Computed band gap, volume per atom and lattice parameter b of crystals of space group Cmmm that contain oxygen

This table gives calculated values of the band gap, volume per atom and lattice parameter b for 7 crystals of space group Cmmm that contain oxygen. All values come from r2SCAN-L calculations run in VASP 6.6.1.

```json
[
  {"crystal": "Si3GeO8", "band gap (eV)": 4.246, "volume per atom (Å³)": 8.22, "b (Å)": 6.0302},
  {"crystal": "Si3SnO8", "band gap (eV)": 3.760, "volume per atom (Å³)": 8.87, "b (Å)": 6.2222},
  {"crystal": "TiSi3O8", "band gap (eV)": 1.886, "volume per atom (Å³)": 8.48, "b (Å)": 6.1233},
  {"crystal": "LaWO4", "band gap (eV)": 0.000, "volume per atom (Å³)": 14.53, "b (Å)": 7.1973},
  {"crystal": "ScWO4", "band gap (eV)": 0.000, "volume per atom (Å³)": 11.70, "b (Å)": 6.9562},
  {"crystal": "LuWO4", "band gap (eV)": 0.000, "volume per atom (Å³)": 12.70, "b (Å)": 6.8786},
  {"crystal": "AlWO4", "band gap (eV)": 0.000, "volume per atom (Å³)": 9.99, "b (Å)": 6.6530}
]
```

Crystals with a larger lattice parameter b tend to have a larger volume per atom as well. One exception is ScWO4, whose lattice parameter b of 6.9562 Å is larger than the 6.8786 Å of LuWO4, whilst its volume per atom, 11.70 Å³, is smaller than 12.70 Å³.